**Calculated density of states near the Fermi level, volume per atom and Fermi velocity of crystals that contain platinum**

Below are the density of states near the Fermi level, volume per atom and Fermi velocity for 17 crystals that contain platinum. I obtained every value from PBEsol calculations run in Quantum ESPRESSO 7.5.

| crystal | DOS within 0.2 eV of the Fermi level (states/eV per atom) | volume per atom (Å³) | mean Fermi velocity (×10⁵ m/s) |
|---|---|---|---|
| ZrPt3 (Cu3Au type) | 0.16 | 15.91 | 3.804 |
| Li2Pt (P6/mmm) | 0.23 | 13.08 | 8.033 |
| Al2CuPt (P4/mmm) | 0.29 | 13.62 | 7.885 |
| PtIrSi (half-Heusler) | 0.29 | 14.78 | 10.760 |
| PtSi (CsCl type) | 0.32 | 14.08 | 9.774 |
| HfPt (Cmcm) | 0.46 | 18.22 | 4.264 |
| PdPtSi (half-Heusler) | 0.46 | 15.14 | 6.350 |
| YPt2Sn (Heusler) | 0.50 | 18.98 | 7.376 |
| ZnPt (WC type) | 0.50 | 14.25 | 7.108 |
| LiPt3 (Cu3Au type) | 0.58 | 13.96 | 5.123 |
| HfPt (CsCl type) | 0.77 | 17.80 | 6.530 |
| FePt3 (R-3m) | 0.97 | 14.27 | 4.468 |
| CoPt (R-3m) | 1.00 | 13.04 | 4.116 |
| CuPt (CsCl type) | 1.25 | 13.13 | 2.895 |
| PtRu (WC type) | 1.36 | 14.18 | 3.654 |
| ZrHfAlPt (F-43m) | 1.52 | 17.53 | 2.461 |
| Ni3Pt (Cu3Au type) | 1.58 | 11.67 | 2.663 |

As far as I can see, the Fermi velocity tends to run against the density of states near the Fermi level: where the density of states near the Fermi level is higher, the Fermi velocity is usually lower. The trend does not hold for YPt2Sn and ZrPt3. Although the density of states near the Fermi level of YPt2Sn is higher (0.50 states/eV per atom compared with 0.16 states/eV per atom), its Fermi velocity of 7.376 ×10⁵ m/s is higher than the 3.804 ×10⁵ m/s of ZrPt3. I see a further case with HfPt (CsCl type) and HfPt (Cmcm): HfPt (CsCl type) has the higher density of states near the Fermi level (0.77 states/eV per atom, compared with 0.46 states/eV per atom for HfPt (Cmcm)), but its Fermi velocity is higher, at 6.530 ×10⁵ m/s against 4.264 ×10⁵ m/s. I find the highest density of states near the Fermi level for Ni3Pt, at 1.58 states/eV per atom, and the lowest density of states near the Fermi level for ZrPt3, at 0.16 states/eV per atom.